# Density, bulk modulus and elastic constant C44 across crystals that contain oxygen

What this table holds is the density, bulk modulus and elastic constant C44 of 6 crystals that contain oxygen. None of it is measured: every value comes from r2SCAN+rVV10 calculations run in VASP.

| crystal | structure | density (g/cm³) | bulk modulus (GPa) | C44 (GPa) |
|---|---|---|---|---|
| SnO2 | Pa-3 | 7.55 | 237 | 123.80 |
| SrTi2PbO6 | Fm-3m | 6.72 | 195 | 115.80 |
| KNbO3 | cubic perovskite | 4.72 | 200 | 102.35 |
| CdO | rock salt | 8.17 | 155 | 50.80 |
| SnPb3O6 | R3 | 8.37 | 53 | 26.03 |
| ZrHfO4 | I-4m2 | 6.58 | 197 | 19.07 |

Of all the crystals here, the density is highest for SnPb3O6 (8.37 g/cm³) and lowest for KNbO3 (4.72 g/cm³). Looking across the table, a higher bulk modulus tends to come with a lower density. An exception is SnO2: its bulk modulus is higher than that of ZrHfO4 (237 GPa against 197 GPa), yet its density is higher (7.55 g/cm³ against 6.58 g/cm³). With bulk moduli of 200 GPa and 197 GPa, KNbO3 and ZrHfO4 are practically level, while their densities, 4.72 g/cm³ and 6.58 g/cm³, differ clearly.